**Calculated band gap and ionisation energy: single layers that contain chlorine**

9 single layers that contain chlorine, band gap and ionisation energy. All values calculated with r2SCAN in the unnamed plane-wave code.

| crystal | band gap (eV) | ionisation energy (eV) |
|---|---|---|
| InCl3 | 4.6 | 8.57 |
| GaTeCl | 2.7 | 6.88 |
| BiTeCl | 2.2 | 6.30 |
| GaCl3 | 4.5 | 8.33 |
| AsTeCl | 2.2 | 6.08 |
| AlCl3 | 6.3 | 8.31 |
| MgCdCl4 | 5.0 | 8.31 |
| NaNbCl6 | 2.6 | 8.02 |
| InClO | 3.4 | 8.08 |

As a tendency, ionisation energy is higher in crystals whose band gap is larger. The tendency does not hold for AlCl3 and InCl3. Although the band gap of AlCl3 (6.3 eV) is larger than that of InCl3 (4.6 eV), its ionisation energy (8.31 eV) is lower than that of InCl3 (8.57 eV).